## Crystals of four elements: calculated band gaps

For 10 crystals of four elements we collect here the band gaps, obtained from calculations with PBEsol0 in VASP. These calculations start from structures previously relaxed with HSE06. Only the mean atomic mass is not a calculated quantity here. It is determined by the chemical formula.

| crystal | structure | band gap (eV) | mean atomic mass (u) |
|---|---|---|---|
| GaInAsP | I-4m2 | 1.564 | 72.61 |
| La2ScAlO6 | C2/m | 6.167 | 44.58 |
| La2MgSiO6 | R-3 | 6.278 | 42.62 |
| La2ScGaO6 | C2/m | 6.265 | 48.85 |
| La2ScInO6 | C2/m | 6.409 | 53.36 |
| ZrTi2GeO8 | Cmmm | 4.269 | 32.30 |
| Pb4TeSeS2 | P2/m | 1.169 | 137.44 |
| ZrHfTi2O8 | Cmmm | 4.448 | 41.12 |
| ZrTi2SiO8 | Cmmm | 4.197 | 28.59 |
| Sr2HfTiO6 | I4/m | 4.944 | 49.76 |

Of the crystals in the table, La2ScInO6 has the largest band gap, at 6.409 eV, and Pb4TeSeS2 the smallest, at 1.169 eV. In this table, the mean atomic mass and the band gap show no clear relation to each other. A clear group trend appears in La2ScAlO6 6.167 eV, La2ScGaO6 6.265 eV, La2ScInO6 6.409 eV, where the band gap increases step by step as one element moves down its group.